Change in volume per atom and distance to the site's neighbours of point defects in crystals that contain silicon

Listed below are 17 point defects in crystals that contain silicon, each with its change in volume per atom and distance to the site's neighbours, all calculated with PBEsol as implemented in VASP.

| crystal | crystal structure | defect | change in volume (%) | mean distance to neighbours (Å) |
|---|---|---|---|---|
| Si2GeC | P-4m2 | 12.5% B | 1.145 | 2.0404 |
| Si7Sn | P-4m2 | 14.3% Ga | 1.781 | 2.4311 |
| TiSi2 | Fddd | 25% Sb, +2.4% biaxial strain in the (001) plane | 4.930 | 2.7551 |
| Ti2Si3C5 | R3m | 20% N | −1.879 | 1.9307 |
| ZrSiC2 | P3m1 | 25% Ta | −1.960 | 2.0718 |
| Si5GeN8 | I-4 | 20% Al | 3.058 | 1.8568 |
| TiSi | Cmmm | Ta-doped, cell of 32 atoms | 0.665 | 2.7503 |
| Si7Ge5N16 | P1 | Ce-doped, cell of 28 atoms | 3.724 | 2.1697 |
| LaNbSi2O8 | I-4m2 | Al-doped, cell of 48 atoms | 0.361 | 1.7965 |
| Ti3TaSi4 | Pmmm | 6.25% Sn | 2.202 | 2.8548 |
| Ta2Si3C5 | R3m | 16.7% Ga | −0.649 | 2.0439 |
| SiSn | P3m1 | Al-doped, cell of 24 atoms | 0.708 | 2.5164 |
| Si15Ge | Amm2 | In-doped, cell of 32 atoms | 1.724 | 2.5263 |
| Si3N4 | P6_3/m | V-doped, cell of 28 atoms | 1.924 | 1.8445 |
| Si5Sn7 | P3m1 | 4.76% Al | −1.161 | 2.6029 |
| SnSiO4 | Cmmm | N-doped, +0.8% biaxial strain in the (001) plane, cell of 24 atoms | 0.442 | 1.7908 |
| TaNbSi4 | P2 | 4.17% Al | 0.503 | 2.8496 |

At the extremes of the table are TiSi2 with 25% Sb, whose change in volume per atom of 4.930 % is the largest change in volume per atom listed, and ZrSiC2 with 25% Ta, whose change in volume per atom of −1.960 % is the smallest change in volume per atom. Within this set of crystals, the distance to the site's neighbours does not appear to depend on the change in volume per atom in any systematic way. The mean change in volume per atom is −0.836 % among the 4 crystals that contain carbon and 1.605 % among those that do not.